### Mean nearest-neighbour distance, effective hole mass, lattice parameter b and minimum direct gap across a set of crystals of space group P2/m that contain nitrogen

In the following table, 14 crystals of space group P2/m that contain nitrogen are compared by their mean nearest-neighbour distance, effective hole mass, lattice parameter b and minimum direct gap. These values come from calculations with PBEsol in VASP.

```
crystal	mean nearest-neighbour distance (Å)	hole mass (mₑ)	b (Å)	minimum direct gap (eV)
GaInB2N4	1.543	0.697	3.2662	2.22
YAl5N6	2.037	0.512	2.9802	1.83
ScAl2GaN4	2.064	0.513	2.9871	1.77
Sc2AlInN4	2.175	0.416	3.1352	1.43
ScGaN2	2.113	0.508	3.0978	1.07
Li4YNbN4	2.040	0.488	3.2531	1.01
Li4ScNbN4	2.027	0.479	3.1687	0.99
Li4LaNbN4	2.036	0.497	3.3030	0.93
NaScZn4N4	2.066	0.326	3.3495	0.87
Y2ScInN4	2.329	0.396	3.3448	0.71
YSc2InN4	2.274	0.397	3.2754	0.69
LuSc2InN4	2.261	0.345	3.2484	0.60
YSc2GaN4	2.215	0.318	3.1981	0.40
Y4Sc3InN8	2.311	0.425	3.3252	0.33
```

In most cases, a crystal with a larger minimum direct gap has a smaller mean nearest-neighbour distance. ScAl2GaN4 departs from this tendency: its minimum direct gap is larger than that of Li4ScNbN4 (1.77 eV against 0.99 eV), yet its mean nearest-neighbour distance is larger (2.064 Å against 2.027 Å). The series Li4ScNbN4 2.027 Å, Li4YNbN4 2.040 Å, Li4LaNbN4 2.036 Å changes only one element, which moves down a group of the periodic table. The mean nearest-neighbour distance does not change in a single direction along it. Looking at the mean nearest-neighbour distance, the two ends of the range are Y2ScInN4 with 2.329 Å and GaInB2N4 with 1.543 Å.

The calculations describe the crystals as they would be, but they do not show whether all of them can be made. Some exist only on paper.